Computed effective hole mass and band gap for crystals of three elements

Below are effective hole mass and band gap for 6 crystals of three elements. All numbers come from our own SCAN calculations in VASP 6.6.1. Before these calculations, another method, PBEsol, relaxes the crystal structures.

\begin{tabular}{lrrr}
\hline
crystal & structure & hole mass (mₑ) & band gap (eV) \\
\hline
Si5GeSn2 & P1 & 0.145 & 0.33 \\
Sc3Al2N5 & R-3m & 0.456 & 0.86 \\
Zr5SiN8 & F-43m & 0.741 & 1.06 \\
BaPbCl6 & R-3m & 1.587 & 0.68 \\
ZrHfO4 & Pc & 1.971 & 4.47 \\
Li3AsO4 & Pmn2\_1 & 2.896 & 4.73 \\
\hline
\end{tabular}

The effective hole mass and the band gap tend to rise together here: a larger effective hole mass usually comes with a larger band gap. BaPbCl6 and Sc3Al2N5 do not fit the tendency. With the larger effective hole mass (1.587 mₑ against 0.456 mₑ), BaPbCl6 still has the smaller band gap (0.68 eV against 0.86 eV).